We calculated the mean nearest-neighbour distance, effective electron mass and formation energy of 9 crystals of space group I4/mmm with r2SCAN, using VASP, and collected the results in the table. The mean atomic mass column needs no calculation of the crystal. The formula fixes it. Some of these crystals exist only on paper, and calculations like these do not show which of them can be made.

```
crystal     mean nearest-neighbour distance (Å)  electron mass (mₑ)  mean atomic mass (u)  formation energy (eV/atom)
KCu2BN2                                  1.8675                0.48                    34                      -0.042
CaLi2Ta2O7                               2.0257                0.45                    44                      -3.053
LuYCl2F4                                 2.2512                1.05                    51                      -3.768
Ca4Sb2O                                  2.6881                0.24                    60                      -1.854
SiPb2O4                                  2.0275                0.34                    72                      -1.840
Cs2CdCl4                                 2.8685                0.51                    74                      -1.925
SrSe2                                    2.6851                0.49                    82                      -1.456
K2MgI4                                   3.0645                0.64                    87                      -1.571
Ag5I4F                                   2.6674                0.22                   107                      -0.464
```

- Start with the extremes: the mean nearest-neighbour distance is largest for K2MgI4, at 3.0645 Å, and smallest for KCu2BN2, at 1.8675 Å.
- Crystals with a larger mean nearest-neighbour distance mostly have a higher mean atomic mass as well.
- One pair that goes against it is Cs2CdCl4 (mean nearest-neighbour distance 2.8685 Å, mean atomic mass 74 u) and Ag5I4F (mean nearest-neighbour distance 2.6674 Å, mean atomic mass 107 u). Cs2CdCl4 has the larger mean nearest-neighbour distance, yet its mean atomic mass is lower.